**Calculated density of states near the Fermi level, change in volume per atom and substitution energy of aluminium-doped crystals that contain germanium**

The table holds calculated density of states near the Fermi level, change in volume per atom and substitution energy of 7 aluminium-doped crystals that contain germanium. Method: PBE. Program: unnamed code.

```
crystal,crystal structure,defect,DOS within 0.4 eV of the Fermi level (states/eV per atom),change in volume (%),substitution energy (eV)
CoNiSi3Ge,R3m,"Al-doped, cell of 24 atoms",0.331,3.976,2.633
SiGe,Iba2,"Al-doped, cell of 32 atoms",0.143,0.029,0.098
Ti2SiGe,Pmmm,"Al-doped, −1.2% biaxial strain in the (100) plane, cell of 32 atoms",0.669,0.357,0.089
Ti3VSi2Ge2,Pmmm,"Al-doped, cell of 32 atoms",0.700,-0.377,0.056
TiSiGe,F222,"Al-doped, cell of 36 atoms",0.400,0.086,0.034
NiGe,Pnma,"Al-doped, cell of 32 atoms",0.331,-0.285,-0.407
GeSn2C,Cm,"Al-doped, cell of 36 atoms",0.121,-1.760,-0.848
```

The substitution energy is highest for Al-doped CoNiSi3Ge (2.633 eV) and lowest for Al-doped GeSn2C (-0.848 eV). A larger change in volume per atom mostly goes with a higher substitution energy. Al-doped Ti2SiGe does not follow this. Its change in volume per atom is larger than that of Al-doped SiGe, 0.357 % against 0.029 %. Yet its substitution energy is lower: 0.089 eV against 0.098 eV.

We consider neutral defects only. The reference for exchanged atoms is the pure elements.